Listed here are the change in volume per atom and distance to the site's neighbours of 12 point defects in crystals that contain silicon, as obtained from r2SCAN calculations run in the unnamed plane-wave code.

```
crystal      crystal structure                      defect  change in volume (%)  mean distance to neighbours (Å)
SiGeO4                      C2  Sb-doped, cell of 36 atoms                  1.27                           1.9673
W2MoSi4Ge2                Imm2  Bi-doped, cell of 27 atoms                  3.96                           2.7668
Hf3Co2Si3                 Cmcm                    16.7% Ti                 −1.53                           2.9980
TiSi                      Pnma  Pt-doped, cell of 32 atoms                  1.51                           2.6125
Mo5Si3                  I4/mcm                       10% V                 −1.27                           2.4976
Si                     diamond  Br-doped, cell of 54 atoms                  0.80                           2.6957
In2Si2O7                  C2/m  Sb-doped, cell of 55 atoms                  0.67                           2.2798
VSiC2                     P3m1                    12.5% Bi                  3.79                           2.3011
TiCoSi                   P-62m  Hf-doped, cell of 27 atoms                  1.33                           2.8439
Si3Ge3Sn2C2                 Cm  In-doped, cell of 30 atoms                 −0.33                           2.2676
SiC                       R-3m                    12.5% Ga                  1.67                           2.0120
CoSi                     P2_13  Mn-doped, cell of 32 atoms                  1.60                           2.5620
```

Knowing the change in volume per atom of a crystal in this table tells little about its distance to the site's neighbours. Averaged over the 3 crystals that contain cobalt, the distance to the site's neighbours is 2.8013 Å. The remaining crystals give a mean of 2.3778 Å.